# Table of surface energy and mean nearest-neighbour distance for films that contain platinum

Here I have collected surface energy and mean nearest-neighbour distance for 14 films that contain platinum. All values were calculated with MEAM, using LAMMPS.

| crystal | crystal structure | film | surface energy (J/m²) | mean nearest-neighbour distance (Å) |
|---|---|---|---|---|
| Cu4Pt(10-11) | R-3m | 4.5 Å | 1.4 | 2.4609 |
| Ni5Pt(100) | C2/m | 6.1 Å | 1.5 | 2.4836 |
| Ni3Pt(100) | C2/m | 8.5 Å | 1.6 | 2.5011 |
| Cu3Pt(010) | C2/m | 4.1 Å | 1.6 | 2.4573 |
| NiPt(100) | C2/m | 4.4 Å | 1.7 | 2.5594 |
| AlPt(110) | CsCl type | 4.3 Å | 1.7 | 2.6597 |
| CuPt(110) | P4mm | 7.7 Å | 1.9 | 2.5680 |
| Cu2Pt(100) | C2/m | 11.9 Å | 1.9 | 2.5531 |
| Ni4Pt3(100) | C2/m | 5.3 Å | 2.0 | 2.5159 |
| PtMo(001) | Pmma | 14.7 Å | 2.1 | 2.7211 |
| CoPt(11-20) | WC type | 5.4 Å | 2.3 | 2.5636 |
| TiPt(100) | Pmma | 9.3 Å | 2.5 | 2.7652 |
| TiPt8(001) | I4/mmm | 5.9 Å | 2.5 | 2.7346 |
| VPt2(010) | Immm | 3.8 Å | 3.1 | 2.5520 |

The highest surface energy in the table belongs to VPt2(010) (3.1 J/m²), the lowest to Cu4Pt(10-11) (1.4 J/m²). On the whole, the surface energy rises with the mean nearest-neighbour distance: where the mean nearest-neighbour distance is larger, the surface energy is mostly higher too. AlPt(110) and VPt2(010) go against this tendency. AlPt(110) has the larger mean nearest-neighbour distance (2.6597 Å against 2.5520 Å), yet its surface energy is lower (1.7 J/m² against 3.1 J/m²). Although Cu2Pt(100) and VPt2(010) share nearly the same mean nearest-neighbour distance (2.5531 Å, 2.5520 Å), they differ clearly in surface energy (1.9 J/m², 3.1 J/m²).